Crystals that contain rhodium and their elastic constant C13 and elastic constant C33

Listed below are 17 crystals that contain rhodium together with their elastic constant C13 and elastic constant C33. These values were obtained from calculations with PET-OMAD-S performed in UPET.

| crystal | structure | C13 (GPa) | C33 (GPa) |
|---|---|---|---|
| Al4CuRh | P4/mmm | 85 | 212.32 |
| Rh2O3 | R-3c | 200 | 305.40 |
| AlCuRh2 | P4/mmm | 170 | 259.15 |
| AgPtRh3 | R3m | 139 | 368.44 |
| Zr2AlRh4Pb | R-3m | 116 | 180.50 |
| Al4CuRh | I422 | 78 | 178.99 |
| Na4HgRh2Si | R3m | 26 | 39.89 |
| Al3NiRhRu | P4mm | 117 | 322.69 |
| CaRh2Si2 | I4/mmm | 78 | 182.92 |
| Al2Cu5Rh | R-3m | 83 | 298.48 |
| Al2PtRh | P4/mmm | 148 | 313.89 |
| RhO2 | rutile | 187 | 535.90 |
| Ag4HgRh2Si | R3m | 94 | 214.61 |
| Al2RhIr | P4/mmm | 150 | 320.42 |
| AlRh2W | P4/mmm | 175 | 338.56 |
| TaRh2Ir | P4/mmm | 192 | 459.52 |
| LiLa2Rh2 | P4/mbm | 56 | 118.99 |

On the whole, the elastic constant C33 increased with the elastic constant C13, so that crystals with a higher elastic constant C13 mostly had a higher elastic constant C33. This did not hold for Rh2O3 and AgPtRh3. The elastic constant C13 of Rh2O3, 200 GPa, exceeded that of AgPtRh3, 139 GPa, but the elastic constant C33 of Rh2O3 was lower, at 305.40 GPa against 368.44 GPa. The tendency was also broken by AlCuRh2, whose elastic constant C13 of 170 GPa was higher than the 117 GPa of Al3NiRhRu, even though its elastic constant C33 was lower, at 259.15 GPa compared with 322.69 GPa for Al3NiRhRu. Of the crystals in the table, RhO2 had the highest elastic constant C33, at 535.90 GPa, and Na4HgRh2Si the lowest, at 39.89 GPa. A mean elastic constant C33 of 145.81 GPa was found for the 3 crystals that contain silicon, and one of 300.95 GPa for the rest.

These results did not settle which of the crystals could actually be made. Some of them were purely hypothetical.